The following change in volume per atom and substitution energy of 12 silicon-doped crystals that contain phosphorus were calculated with the unnamed code at the r2SCAN level.

| crystal | crystal structure | defect | change in volume (%) | substitution energy (eV) |
|---|---|---|---|---|
| In3P2N | P3m1 | Si-doped, cell of 24 atoms | 4.275 | 0.326 |
| Ca3Zn2Cu2P4 | P-3m1 | Si-doped, cell of 33 atoms | 0.858 | 1.657 |
| Al4SbP3 | Cm | Si-doped, cell of 32 atoms | 0.612 | 2.409 |
| Ga4Sb2AsP | Pm | Si-doped, cell of 32 atoms | 0.256 | 1.233 |
| CuAg2PSe4 | I-4 | Si-doped, cell of 40 atoms | -0.011 | -1.032 |
| AlIn3P4 | P-43m | Si-doped, cell of 32 atoms | -0.076 | 2.374 |
| AlGa5As3P3 | Pm | Si-doped, cell of 24 atoms | -0.105 | 1.923 |
| Nb2AsP | Imm2 | Si-doped, cell of 36 atoms | -0.213 | 1.006 |
| GaIn3As2P2 | R3m | Si-doped, cell of 32 atoms | -0.263 | 1.705 |
| InTlP2 | Cm | Si-doped, −2% biaxial strain in the (11-20) plane, cell of 36 atoms | -0.653 | 1.122 |
| Al6Sb3As2P | P3m1 | Si-doped, cell of 48 atoms | -1.217 | 0.930 |
| InP | rock salt | Si-doped, cell of 32 atoms | -1.421 | 0.534 |

Knowing the change in volume per atom of a crystal here says little about its substitution energy. The substitution energies span -1.032 eV (Si-doped CuAg2PSe4) to 2.409 eV (Si-doped Al4SbP3). For the 4 crystals that contain aluminium, the mean substitution energy comes to 1.909 eV, while the other crystals give 0.819 eV. Each defect is neutral, and atoms that are added or removed are exchanged with the pure elements.